### Density of states near the Fermi level and volume per atom for crystals that contain carbon: calculated values

For 15 crystals that contain carbon, the density of states near the Fermi level and volume per atom were calculated with WC, using Quantum ESPRESSO, and are collected in the following table.

```
crystal    structure  DOS within 0.2 eV of the Fermi level (states/eV per atom)  volume per atom (Å³)
TiC         P6_3/mmc                                                       0.12                 11.86
WC          wurtzite                                                       0.24                 12.45
ZrTaC2        P4/mmm                                                       0.29                 11.80
Ti2AlC      P6_3/mmc                                                       0.33                 13.69
WMoSiC          P3m1                                                       0.35                 12.46
Ti4CN3        P4/mmm                                                       0.38                  9.49
TaWC2          P-6m2                                                       0.42                 10.84
Nb4CN3        P4/mmm                                                       0.45                 10.70
YNi2B2C       I4/mmm                                                       0.46                 10.58
Sc3SnC         Pm-3m                                                       0.49                 18.05
TaVC2         P4/mmm                                                       0.49                 10.06
Sc3PbC         Pm-3m                                                       0.50                 18.36
WC       zinc blende                                                       0.51                 12.78
TiWC2          P-6m2                                                       0.52                 10.43
Ti3AlC         Pm-3m                                                       0.59                 14.24
```

No clear tendency is found when the volume per atom is compared with the density of states near the Fermi level in this set. The density of states near the Fermi level is highest for Ti3AlC (0.59 states/eV per atom) and lowest for TiC (0.12 states/eV per atom).